For 10 crystals of space group P2_12_12 we calculated the density, lattice parameter b and lattice parameter c with PET-OMat-S in UPET, and the results are in the table below.

```
crystal	density (g/cm³)	b (Å)	c (Å)
ZrTiS4	3.506	6.23	7.21
FeSeS	6.093	5.61	7.00
FeRuSb4	8.492	6.59	6.45
WMoC	12.841	5.23	6.06
HfNbO4	7.486	5.29	5.81
HfSnO4	8.068	5.25	5.80
ZrHfO4	7.340	5.27	5.80
ZrTiO4	4.836	5.13	5.70
HfVO4	7.152	5.13	5.62
SiGeO4	5.248	4.68	5.26
```

FeRuSb4 comes out with the largest lattice parameter b, at 6.59 Å, while SiGeO4 has the smallest lattice parameter b, at 4.68 Å. On the whole, the lattice parameter b and the lattice parameter c go up together: a larger lattice parameter b tends to come with a larger lattice parameter c. ZrHfO4 and WMoC do not follow this. The lattice parameter b of ZrHfO4 is larger (5.27 Å versus 5.23 Å), but its lattice parameter c of 5.80 Å is smaller than the 6.06 Å of WMoC. The mean lattice parameter b is 5.12 Å for the 6 crystals that contain oxygen and 5.92 Å for all other crystals in the table.